**The shear modulus, elastic constant C11 and lattice parameter a of crystals of space group P-6m2 that contain carbon**

The values in the table were not taken from experiment but calculated with r2SCAN in the unnamed plane-wave code: they gave the shear modulus, elastic constant C11 and lattice parameter a of 9 crystals of space group P-6m2 that contain carbon. The calculations said nothing about whether every one of these crystals can be synthesised. Some are known only as predictions.

```
crystal,shear modulus (GPa),C11 (GPa),a (Å)
W2MoC3,277,696,2.9115
TaNb2C3,111,496,3.0538
LiIn2TlC2,14,69,3.5684
ZrVC2,75,261,3.6959
Nb2VCN2,191,551,2.9231
TaMoC2,190,569,2.9723
SiC,172,501,3.0703
NbAlC2,133,480,3.1061
Ta2NbCN2,217,608,2.9779
```

Of all entries, W2MoC3 had the highest elastic constant C11 (696 GPa) and LiIn2TlC2 the lowest elastic constant C11 (69 GPa). As a rule, though not without exceptions, the crystals with the higher elastic constant C11 were also those with the higher shear modulus. One exception was TaNb2C3. Its elastic constant C11 of 496 GPa was higher than the 480 GPa of NbAlC2, but its shear modulus of 111 GPa was lower than the 133 GPa of NbAlC2.